Crystals that contain oxygen: band gaps

Here we look at 8 crystals that contain oxygen. Their band gaps were calculated with PBE in CP2K 2026.2 and are given in the table. We took the crystal structures as relaxed beforehand with PBEsol. Unlike the other columns, the mean atomic mass is not calculated here but taken from the formula.

| crystal | band gap (eV) | mean atomic mass (u) |
|---|---|---|
| MgO (wurtzite) | 3.3 | 20.15 |
| Mn5O8 (C2/m) | 0.0 | 30.98 |
| Ca2TiRuO6 (P4/mmm) | 0.0 | 32.51 |
| LaAl2FeO6 (I-42m) | 0.6 | 34.47 |
| TaVCdO6 (Cm) | 2.1 | 48.92 |
| HfCu2WO6 (R-3) | 0.6 | 58.54 |
| LiHf2BiO6 (I-42m) | 2.3 | 66.89 |
| RuPbO3 (Imma) | 0.0 | 71.25 |

For these crystals, the mean atomic mass and the band gap seem to vary independently of each other.